### Results for crystals that contain lithium: volume per atom, band gap and formation energy

The table covers 12 crystals that contain lithium. Their volume per atom, band gap and formation energy were obtained from calculations with PBE in VASP.

```json
[
  {"crystal": "LiAgSn2 (P-3m1)", "volume per atom (Å³)": 23.4, "band gap (eV)": 0.00, "formation energy (eV/atom)": -0.10},
  {"crystal": "Li8Ge2SO7 (Pm)", "volume per atom (Å³)": 10.9, "band gap (eV)": 2.83, "formation energy (eV/atom)": -1.85},
  {"crystal": "LiNb2BiO6 (P4/mmm)", "volume per atom (Å³)": 13.0, "band gap (eV)": 0.00, "formation energy (eV/atom)": -2.06},
  {"crystal": "CaLi4B2O6 (Pnnm)", "volume per atom (Å³)": 10.2, "band gap (eV)": 4.81, "formation energy (eV/atom)": -2.48},
  {"crystal": "CaLi3MnAs3 (R-3)", "volume per atom (Å³)": 20.1, "band gap (eV)": 0.34, "formation energy (eV/atom)": -0.59},
  {"crystal": "Li2V3MnO8 (R3m)", "volume per atom (Å³)": 10.3, "band gap (eV)": 0.29, "formation energy (eV/atom)": -2.22},
  {"crystal": "CaLi2Si (P4/mmm)", "volume per atom (Å³)": 20.9, "band gap (eV)": 0.00, "formation energy (eV/atom)": 0.00},
  {"crystal": "NaLiIn2O2 (P4/mmm)", "volume per atom (Å³)": 15.8, "band gap (eV)": 0.00, "formation energy (eV/atom)": -0.99},
  {"crystal": "Li6AsPO8 (Pm)", "volume per atom (Å³)": 10.4, "band gap (eV)": 4.48, "formation energy (eV/atom)": -2.19},
  {"crystal": "Li6AlIn5 (P3m1)", "volume per atom (Å³)": 19.6, "band gap (eV)": 0.00, "formation energy (eV/atom)": -0.25},
  {"crystal": "NaLiTa2Se6 (R3)", "volume per atom (Å³)": 23.7, "band gap (eV)": 0.67, "formation energy (eV/atom)": -0.73},
  {"crystal": "LiAg3 (Imm2)", "volume per atom (Å³)": 17.3, "band gap (eV)": 0.00, "formation energy (eV/atom)": -0.12}
]
```

The volume per atom ranges from 10.2 Å³ for CaLi4B2O6 to 23.7 Å³ for NaLiTa2Se6. Crystals with a higher formation energy tend to have a larger volume per atom as well.

LiAg3 and NaLiTa2Se6 do not follow this: LiAg3 has the higher formation energy (-0.12 eV/atom against -0.73 eV/atom), but its volume per atom is smaller (17.3 Å³ against 23.7 Å³). Averaged over the 6 crystals that contain oxygen, the volume per atom is 11.8 Å³, against 20.8 Å³ for the rest. Compared with measurement, PBE band gaps are usually too small.